Crystals of space group P-3m1: mean nearest-neighbour distance, lattice thermal conductivity at 300 K and density

The table lists mean nearest-neighbour distance, lattice thermal conductivity at 300 K and density for 6 crystals of space group P-3m1, calculated with PBEsol in VASP 6.6.1. The mean atomic mass is not a calculated result. It follows from the chemical formula.

| crystal | mean nearest-neighbour distance (Å) | mean atomic mass (u) | lattice thermal conductivity at 300 K (W/(m K)) | density (g/cm³) |
|---|---|---|---|---|
| SnPb2Te2S | 3.06 | 137 | 1.28 | 7.6 |
| BaCa2As2 | 3.02 | 73 | 2.68 | 3.8 |
| La2Se3 | 2.97 | 103 | 1.33 | 5.9 |
| Ca2MgS3 | 2.72 | 33 | 10.67 | 2.7 |
| K2PtC2 | 2.10 | 59 | 8.11 | 4.2 |
| Cs2Al2Sb2O7 | 2.00 | 52 | 1.78 | 4.5 |

Of all entries, SnPb2Te2S has the largest mean nearest-neighbour distance, 3.06 Å, and Cs2Al2Sb2O7 the smallest mean nearest-neighbour distance, 2.00 Å. The table shows a tendency for the mean atomic mass to be higher in crystals whose mean nearest-neighbour distance is larger. An exception is BaCa2As2: its mean nearest-neighbour distance is larger than that of La2Se3 (3.02 Å against 2.97 Å), but its mean atomic mass is lower (73 u against 103 u).